Crystals that contain germanium: calculated minimum optical phonon frequency, maximum zone-centre phonon frequency without LO shift and volume per atom

The table below lists the minimum optical phonon frequency, maximum zone-centre phonon frequency without LO shift and volume per atom of 8 crystals that contain germanium, calculated with PBE in VASP 6.6.1.

\begin{tabular}{lrrrr}
\hline
crystal & structure & min. optical phonon at Γ (cm⁻¹) & max. phonon at Γ, no LO shift (cm⁻¹) & volume per atom (Å³) \\
\hline
Si3GeSn2N8 & Pm & 86.5 & 924 & 12.751 \\
GeSiO3 & Amm2 & -61.3 & 891 & 12.180 \\
ZrGeO4 & Pmn2\_1 & 110.7 & 760 & 11.425 \\
TiGe2SnO6 & R3m & 65.1 & 746 & 13.359 \\
Sc2GeS4 & I-4m2 & -42.9 & 308 & 20.826 \\
AlNi2Ge & Heusler & 126.1 & 279 & 12.378 \\
GeSb7 & R3m & 43.7 & 159 & 30.773 \\
GeSnSeS & P4/mmm & -163.5 & 138 & 24.138 \\
\hline
\end{tabular}

- With 30.773 Å³, the volume per atom of GeSb7 is the largest in the table. That of ZrGeO4, 11.425 Å³, is the smallest.
- For most pairs of crystals, the one with the larger volume per atom has the lower maximum zone-centre phonon frequency without LO shift.
- One counterexample is Si3GeSn2N8, whose volume per atom of 12.751 Å³ is larger than that of ZrGeO4 (11.425 Å³). Its maximum zone-centre phonon frequency without LO shift of 924 cm⁻¹ is nevertheless higher than the 760 cm⁻¹ found for ZrGeO4.
- Another counterexample is given by TiGe2SnO6 and AlNi2Ge. With 13.359 Å³, the volume per atom of TiGe2SnO6 is larger than the 12.378 Å³ of AlNi2Ge, whereas the maximum zone-centre phonon frequency without LO shift of TiGe2SnO6, 746 cm⁻¹, is higher than that of AlNi2Ge, 279 cm⁻¹.
- GeSiO3 and AlNi2Ge differ little in volume per atom (12.180 Å³ and 12.378 Å³) but markedly in maximum zone-centre phonon frequency without LO shift (891 cm⁻¹ and 279 cm⁻¹).

Densities calculated with PBE usually come out slightly low, because the volumes are slightly larger than measured. The table reports imaginary frequencies with a negative sign. Where one appears, the structure is unstable in its present form.